**Calculated minimum optical phonon frequency and elastic constant C11 of crystals of three elements**

The table covers 8 crystals of three elements. Its columns give the minimum optical phonon frequency and elastic constant C11. Every value comes from a calculation with PET-MAD-S 1.6 in UPET.

```
crystal    structure  min. optical phonon at Γ (cm⁻¹)  C11 (GPa)
InAu3Bi4       P-3m1                             18.2       83.7
Zn8Se3S5        P3m1                             28.9      114.5
Al3In4P7         R3m                             34.1      125.7
Al5In2As7      I-4m2                             43.8      119.0
AlMo6Sn         Pm-3                            135.0      388.2
Ta5NbN6        P-62m                            152.8      496.7
Ti2SiC          R-3m                            208.9      271.8
TeSO6            R-3                            259.4      331.2
```

Crystals with a higher elastic constant C11 mostly have a higher minimum optical phonon frequency as well. AlMo6Sn and Ti2SiC break the tendency. With 388.2 GPa, the elastic constant C11 of AlMo6Sn is higher than the 271.8 GPa of Ti2SiC. Its minimum optical phonon frequency, 135.0 cm⁻¹, is lower than the 208.9 cm⁻¹ of Ti2SiC. The mean minimum optical phonon frequency is 32.0 cm⁻¹ for the 3 crystals that contain indium. It is 157.0 cm⁻¹ for the remaining ones. In minimum optical phonon frequency, TeSO6 leads the table with 259.4 cm⁻¹. InAu3Bi4 comes last with 18.2 cm⁻¹.